The table lists effective hole mass and band gap for 17 crystals that contain carbon, calculated with r2SCAN in VASP. Structures were relaxed beforehand with PBEsol. The mean atomic mass is derived from the composition alone, not from the calculations.

```
crystal             hole mass (mₑ)  band gap (eV)  mean atomic mass (u)
CsCSN (Pnma)                 4.005            4.6                 47.75
GeCN2O (Cc)                  2.342            4.5                 25.73
ZrCO4 (I4_1/amd)             2.199            4.8                 27.87
CdCN2 (I-42d)                1.699            2.9                 38.11
BaCO3 (Pnma)                 1.394            1.9                 39.47
Ca2CdC3N6 (C2/m)             1.113            3.4                 26.05
MnCN2 (P-6m2)                1.111            1.2                 23.74
Mg2CdC3N6 (C2/m)             1.033            3.4                 23.42
Na2Mg2CS (P4mm)              1.025            1.1                 23.11
Si3SnC4 (Cm)                 0.660            2.3                 31.38
Si9GePb2C12 (P3m1)           0.638            2.1                 36.83
Si3GeC4 (Cm)                 0.630            2.7                 25.62
Si5PbC6 (P3m1)               0.619            0.5                 34.97
Si3PbC4 (P-43m)              0.605            2.4                 42.44
Si4SnC5 (I-4)                0.465            2.0                 29.11
Si3GeSnC (P1)                0.250            0.5                 47.93
Si3Ge3SnC (Cm)               0.194            0.4                 54.11
```

The effective hole mass ranges from 0.194 mₑ for Si3Ge3SnC to 4.005 mₑ for CsCSN. As a rule, the entries with larger effective hole masses also show larger band gaps. Compare BaCO3 with Si3GeC4: effective hole mass 1.394 mₑ and 0.630 mₑ, band gap 1.9 eV and 2.7 eV. Here the larger effective hole mass comes with the smaller band gap.